Results for crystals with the rutile structure: band gap and lattice parameter c

Using SIESTA 5.4.2 at the vdW-DF-C09 level, the band gap and lattice parameter c were computed for 10 crystals with the rutile structure, and the table below reports them. The mean atomic mass is taken from the chemical formula and does not depend on the calculations.

| crystal | mean atomic mass (u) | band gap (eV) | c (Å) |
|---|---|---|---|
| RuO2 | 44.4 | 0.000 | 3.114 |
| CrBr2 | 70.6 | 0.000 | 3.836 |
| FeBr2 | 71.9 | 0.000 | 3.747 |
| SrBr2 | 82.5 | 4.840 | 4.706 |
| GeSe2 | 76.9 | 0.000 | 3.855 |
| OsO2 | 74.1 | 0.000 | 3.202 |
| SiO2 | 20.0 | 5.037 | 2.706 |
| MgH2 | 8.8 | 3.638 | 3.040 |
| RhO2 | 45.0 | 0.000 | 3.103 |
| IrO2 | 74.7 | 0.000 | 3.174 |

For most pairs of crystals in the table, the one whose mean atomic mass is higher also has the larger lattice parameter c. The tendency does not hold for IrO2 and CrBr2. Here the crystal with the higher mean atomic mass is IrO2 (74.7 u against 70.6 u), but the lattice parameter c of IrO2 (3.174 Å) is smaller than that of CrBr2 (3.836 Å). If the crystals that contain bromine are taken separately, their 3 values of lattice parameter c average 4.096 Å, whereas the others average 3.171 Å.